PBE calculations in the unnamed code gave the Poisson's ratio, shear modulus and volume per atom listed here for 13 crystals of space group Im-3m.

```
crystal    Poisson's ratio  shear modulus (GPa)  volume per atom (Å³)
La4Mg3Zn             0.252                   22                 29.95
La4MgZn3             0.267                   23                 27.67
Li4Mg3Bi             0.226                   19                 20.48
Sc4Al3Cu             0.276                   41                 19.05
Li4MgHg3             0.275                   16                 18.47
W3MoO12              0.270                  123                 13.98
AlRu4Ge3             0.336                   78                 13.78
Ta4Co7Ge6            0.310                   87                 13.58
Al3Ru4Ge             0.284                  107                 13.55
Al4CoRu3             0.272                  106                 13.15
Al4Co3Ru             0.229                  123                 12.16
AlGa3Co4             0.312                   77                 11.86
Al3GaCo4             0.263                  101                 11.68
```

The largest volume per atom belongs to La4Mg3Zn at 29.95 Å³, the smallest volume per atom to Al3GaCo4 at 11.68 Å³. On the whole, the volume per atom is smaller where the shear modulus is higher. Compare W3MoO12 and AlGa3Co4: the shear modulus of W3MoO12 is higher (123 GPa against 77 GPa), but its volume per atom is larger (13.98 Å³ against 11.86 Å³). A further exception: with 23 GPa against 16 GPa, La4MgZn3 has a higher shear modulus than Li4MgHg3, yet a larger volume per atom (27.67 Å³ against 18.47 Å³). The volume per atom averages 24.14 Å³ among the 4 crystals that contain magnesium and 13.64 Å³ among the rest.